### Crystals that contain niobium: shear modulus, formation energy and transverse speed of sound

The table below lists the calculated shear modulus, formation energy and transverse speed of sound of 9 crystals that contain niobium, obtained with PBEsol in the unnamed code.

```
crystal	shear modulus (GPa)	formation energy (eV/atom)	transverse speed of sound (km/s)
Nb2Ag2N3F3 (C2)	20.50	-1.22	1.773
Ta2NbCN2 (Amm2)	175.17	-1.01	3.827
NbMoN2 (Imm2)	217.05	-0.94	4.973
Nb6CoRh (Pm-3)	90.39	-0.17	3.136
Nb2W2CN3 (P3m1)	245.05	-0.76	4.492
NbAlRh2 (P4/mmm)	113.77	-0.78	3.462
TiNb2CN2 (P3m1)	165.06	-1.19	4.739
NbAl10W (P312)	89.98	-0.19	4.303
ZrNbN (P3m1)	98.04	-1.15	3.608
```

At the top of the range stands Nb6CoRh, with a formation energy of -0.17 eV/atom. At the bottom stands Nb2Ag2N3F3, with -1.22 eV/atom. Comparing formation energy with shear modulus row by row, no consistent pattern appears. If only the 6 crystals that contain nitrogen are taken, the mean formation energy is -1.04 eV/atom. Without them it is -0.38 eV/atom.